We calculated the density and mean nearest-neighbour distance of 9 crystals that contain hafnium using LAK as implemented in VASP, and the results are collected in the following table. Unlike the other columns, the mean atomic mass was obtained from the formula rather than from the calculations.

```
crystal,structure,density (g/cm³),mean nearest-neighbour distance (Å),mean atomic mass (u)
HfO2,Pca2_1,10.3,2.053,70.16
Hf5C2N3,R-3m,13.1,2.278,95.85
Zr3HfO8,I-42m,6.9,2.064,48.35
HfIr,CsCl type,17.2,2.852,185.36
ZrHfSe4,I-4m2,5.7,2.669,97.60
CaMgHf2P4,P4/mmm,5.8,2.680,68.16
HfTi4CrN6,P3m1,7.0,2.147,42.17
HfAlPd2,Heusler,10.3,2.801,104.58
ZrHf3O8,C222,7.4,2.062,62.89
```

The mean nearest-neighbour distance ranges from 2.053 Å for HfO2 to 2.852 Å for HfIr. The mean nearest-neighbour distance and the mean atomic mass tend to increase together, so that crystals whose mean nearest-neighbour distance is larger mostly show a higher mean atomic mass. For HfTi4CrN6 and HfO2 the tendency does not hold. With 2.147 Å, the mean nearest-neighbour distance of HfTi4CrN6 is larger than the 2.053 Å of HfO2, yet its mean atomic mass, 42.17 u, is lower than 70.16 u.